Fermi velocity, volume per atom and formation energy of crystals with the fluorite structure that contain silicon

The table below lists Fermi velocity, volume per atom and formation energy for 8 crystals with the fluorite structure that contain silicon, calculated with PBEsol in Quantum ESPRESSO.

```
crystal  mean Fermi velocity (×10⁵ m/s)  volume per atom (Å³)  formation energy (eV/atom)
CoSi2                             7.621                12.477                       −0.58
IrSi2                             8.159                15.220                       −0.56
NiSi2                             6.649                13.056                       −0.44
FeSi2                             4.218                12.675                       −0.35
PdSi2                             7.776                15.878                       −0.28
MoSi2                             4.456                16.232                        0.29
SiGe2                            11.916                19.059                        0.34
WSi2                              4.841                16.554                        0.48
```

In general, the volume per atom is larger where the formation energy is higher. One departure from this concerns FeSi2 and IrSi2. Although the formation energy of FeSi2 is higher, at −0.35 eV/atom against −0.56 eV/atom, its volume per atom is smaller, at 12.675 Å³ against 15.220 Å³. The volume per atom ranges from 12.477 Å³ for CoSi2 to 19.059 Å³ for SiGe2.